## Crystals of four elements: minimum direct gaps

For 14 crystals of four elements, we calculate the minimum direct gaps with r2SCAN, running the calculations in VASP, and collect the results in the table below. The atomic positions and cell shapes are relaxed beforehand with PBEsol. We take the mean atomic mass straight from each formula rather than from the calculations.

```
crystal     structure  mean atomic mass (u)  minimum direct gap (eV)
CsKICl         P4/mmm                    84                    4.580
Sr2ZrSnO6        Amm2                    48                    3.762
MgTiB2O6          R-3                    19                    3.377
LiAlSn2O6          R3                    37                    3.342
ZrSnPb2O6        Pmm2                    72                    3.029
Sc2AlBN4           Cm                    23                    2.820
Cs2SnBrCl5       I4mm                    71                    2.668
MgZn2CdS4          Cm                    49                    2.589
Al2GaInN4          Pm                    37                    2.325
Mg2CdGe3O6         Cm                    40                    1.884
ScIn2Cu3O6       C2/m                    47                    1.794
TiGe4SnO8        P2/m                    42                    1.181
Y6AlInN8        P-42m                    49                    1.091
CsCuICl        P4/mmm                    90                    0.913
```

The minimum direct gap ranges from 0.913 eV for CsCuICl up to 4.580 eV for CsKICl. The mean atomic mass and the minimum direct gap show no clear relation in this table. The mean minimum direct gap reaches 1.737 eV in the 3 crystals that contain indium and 2.740 eV in the remaining crystals.

Calculations like these say nothing about whether each crystal can be made, and some of the crystals are purely theoretical.